### Densities of states near the Fermi level computed for a set of crystals that contain aluminium

This table gives computed densities of states near the Fermi level for 9 crystals that contain aluminium. The calculations used PBE as implemented in Quantum ESPRESSO. We used structures relaxed previously with PBEsol. The calculations do not produce the mean atomic mass. We obtain it from the formula of each crystal.

| crystal | structure | mean atomic mass (u) | DOS within 0.2 eV of the Fermi level (states/eV per atom) |
|---|---|---|---|
| Al4Co | Ccce | 33.37 | 0.66 |
| ScTiAl2O6 | R3 | 24.28 | 0.52 |
| Al5NiRh4 | P4/m | 60.52 | 0.41 |
| AlNi | R-3m | 42.84 | 0.39 |
| Al3Ni2 | R-3m | 39.67 | 0.39 |
| La2AlRuO6 | Fm-3m | 50.19 | 0.35 |
| Al4Cu | Ccce | 34.29 | 0.33 |
| Al5CoRh4 | P4/m | 60.55 | 0.30 |
| Al5Rh4Ru | P4/m | 64.76 | 0.16 |

- In most cases, the crystals with a higher mean atomic mass have a lower density of states near the Fermi level.
- Compare Al5NiRh4 with Al4Cu. The mean atomic mass is higher for Al5NiRh4 (60.52 u against 34.29 u). The density of states near the Fermi level is higher for Al5NiRh4 (0.41 states/eV per atom against 0.33 states/eV per atom).
- At 0.66 states/eV per atom, Al4Co shows the highest density of states near the Fermi level of the set. Al5Rh4Ru shows the lowest, with 0.16 states/eV per atom.
- For the 3 crystals that contain rhodium, the density of states near the Fermi level averages 0.29 states/eV per atom. For the others, it averages 0.44 states/eV per atom.